The change in volume per atom and distance to the site's neighbours of 13 point defects in crystals that contain oxygen are given below. These values come from calculations with GFN1-xTB in tblite 0.8.0.

```
crystal,crystal structure,defect,change in volume (%),mean distance to neighbours (Å)
Ti2O,CdI2 type,25% N,-1.1,2.1266
Ga4SnO8,C2/m,"Al-doped, cell of 26 atoms",-0.6,1.7965
MgGa2O4,spinel,"Li-doped, cell of 28 atoms",-0.6,2.0110
Ti4O5,I4/m,"N-doped, cell of 36 atoms",-0.4,2.0225
TiRu3O8,Cmmm,"N-doped, cell of 24 atoms",0.4,1.8669
RuO2,rutile,"N-doped, cell of 24 atoms",0.5,1.8775
TiO2,P4_2/mnm,"Ga-doped, +1.2% biaxial strain in the (001) plane, cell of 24 atoms",0.6,2.0052
AlGa3O6,Cm,11.1% Sn,1.2,2.2035
Ru2O3,C2/c,4.17% F,1.5,2.2855
Ga2O3,C2/m,"Si-doped, cell of 30 atoms",1.9,1.6605
TiO,Pm-3m,"F-doped, cell of 24 atoms",2.3,2.3165
Ga3InO6,Cm,16.7% Si,2.5,1.6602
IrRu3O8,R-3,"Cl-doped, cell of 24 atoms",5.7,2.2876
```

The largest change in volume per atom in the table belongs to Cl-doped IrRu3O8, at 5.7 %. The smallest belongs to Ti2O with 25% N, at -1.1 %. Now we compare the change in volume per atom with the distance to the site's neighbours. In this table, no clear relation between them can be seen.